### Data brief on point defects in crystals that contain tellurium: change in volume per atom and substitution energy

For 17 point defects in crystals that contain tellurium, I give the change in volume per atom and substitution energy below. These are calculated values, obtained with PBE as implemented in VASP 6.6.1.

| crystal | crystal structure | defect | change in volume (%) | substitution energy (eV) |
|---|---|---|---|---|
| Ge3TeSeS | Cm | Sb-doped, cell of 24 atoms | 0.37 | 1.129 |
| PdSbTe | P2_13 | Co-doped, cell of 24 atoms | -2.07 | 0.629 |
| ZnCdTe2 | P3m1 | Li-doped, cell of 36 atoms | -0.07 | -0.265 |
| GaIn2Te3 | P-3m1 | Sn-doped, cell of 24 atoms | 1.84 | -0.030 |
| InTe | rock salt | Cl-doped, cell of 32 atoms | 0.51 | -0.595 |
| InPbTe2 | R-3m | Sb-doped, cell of 28 atoms | 0.87 | 0.444 |
| Zn4TeSe3 | P-43m | In-doped, cell of 32 atoms | 2.48 | 1.238 |
| AlCuTe2 | I-42d | Zn-doped, cell of 32 atoms | -0.27 | 0.366 |
| AlAgTe2 | R3m | Pb-doped, cell of 28 atoms | 2.15 | -0.161 |
| Cd2TeSe | P3m1 | Sb-doped, cell of 36 atoms | -0.22 | 1.554 |
| MnTe | NiAs type | Fe-doped, −3% biaxial strain in the (0001) plane, cell of 36 atoms | -0.57 | 0.745 |
| InCuTe2 | I-42d | Zn-doped, cell of 32 atoms | -1.77 | 0.030 |
| ReMoTe2S2 | Imm2 | Se-doped, cell of 24 atoms | -1.52 | -0.110 |
| ZnTe | zinc blende | Au-doped, cell of 32 atoms | 0.20 | 1.279 |
| Mg4Te2SeS | Pm | Br-doped, cell of 32 atoms | 1.60 | 1.268 |
| Sc2GeTe4 | I-4m2 | In-doped, cell of 35 atoms | 1.26 | -0.081 |
| In2TeC | R3m | As-doped, cell of 28 atoms | 4.43 | -2.797 |

Sorting by change in volume per atom does not bring the substitution energy into any recognisable order. The change in volume per atom is largest for As-doped In2TeC and smallest for Co-doped PdSbTe, at 4.43 % and -2.07 % respectively. The defects carry no charge, and atoms are exchanged with the pure elements in the energies given.